### Maximum zone-centre phonon frequency without LO shift and density of crystals that contain titanium

For 10 crystals that contain titanium I calculated the maximum zone-centre phonon frequency without LO shift and density with LDA, using SIESTA. The results are in the table.

```
crystal   structure  max. phonon at Γ, no LO shift (cm⁻¹)  density (g/cm³)
TiW            Cmmm                                 249.4            12.59
HfTiSO         P3m1                                 411.6             8.99
TiFe2Sn     Heusler                                 277.4             8.88
TiAg         P4/nmm                                 296.8             8.04
TiTaSi2       P-6m2                                 425.2             7.98
TiNb2Se6        R-3                                 313.9             6.35
TiNiSi2      P4/mmm                                 425.8             5.58
TiV2Si6        C222                                 435.0             4.63
TiSnS4         C2/m                                 352.6             4.18
KTiCuN2       P-4m2                                 559.8             3.93
```

The lowest density belonged to KTiCuN2 (3.93 g/cm³) and the highest density to TiW (12.59 g/cm³). There was a general tendency for a higher density to go with a lower maximum zone-centre phonon frequency without LO shift. HfTiSO and TiAg did not fit this. The density of HfTiSO was higher (8.99 g/cm³ against 8.04 g/cm³), but its maximum zone-centre phonon frequency without LO shift was higher, 411.6 cm⁻¹ against 296.8 cm⁻¹. The comparison of TiTaSi2 with TiSnS4 was one more case that did not follow the trend. The density was higher for TiTaSi2, at 7.98 g/cm³ compared with 4.18 g/cm³ for TiSnS4, yet the maximum zone-centre phonon frequency without LO shift of TiTaSi2 was higher, at 425.2 cm⁻¹ compared with 352.6 cm⁻¹. TiAg and TiTaSi2 had nearly the same density (8.04 g/cm³ and 7.98 g/cm³) but clearly different maximum zone-centre phonon frequency without LO shift: 296.8 cm⁻¹ against 425.2 cm⁻¹.

The densities here were likely slightly high, since LDA usually gives volumes a little smaller than measured.